Table 1 gives calculated values of density and volume per atom for 14 crystals of space group P6_3/mmc. The calculations used LDA and were run in VASP. The mean atomic mass is included for reference. It is obtained from the formula rather than computed.

| crystal | mean atomic mass (u) | density (g/cm³) | volume per atom (Å³) |
|---|---|---|---|
| Si | 28 | 2.37 | 19.70 |
| BaH2 | 46 | 4.86 | 15.88 |
| PbO | 112 | 9.37 | 19.78 |
| Cu | 64 | 9.72 | 10.85 |
| SiB2 | 17 | 3.05 | 9.01 |
| Nb | 93 | 8.75 | 17.63 |
| V2AlC | 35 | 5.11 | 11.44 |
| Ir | 192 | 22.86 | 13.96 |
| Sb | 122 | 7.86 | 25.72 |
| BaSn3 | 123 | 6.89 | 29.72 |
| GaSn3 | 106 | 7.43 | 23.79 |
| MoSe2 | 85 | 7.23 | 19.44 |
| PbTe | 167 | 6.90 | 40.27 |
| Te | 128 | 7.19 | 29.48 |

At 40.27 Å³, the volume per atom of PbTe is the largest in the set. At 9.01 Å³, that of SiB2 is the smallest. Crystals with a larger volume per atom tend to have a higher mean atomic mass.

GaSn3 runs against this tendency when compared with Ir. Its volume per atom is larger, with 23.79 Å³ as opposed to 13.96 Å³. Its mean atomic mass, however, is lower, with 106 u as opposed to 192 u. Si and PbO have nearly the same volume per atom, 19.70 Å³ and 19.78 Å³. Their mean atomic masses differ clearly, at 28 u and 112 u.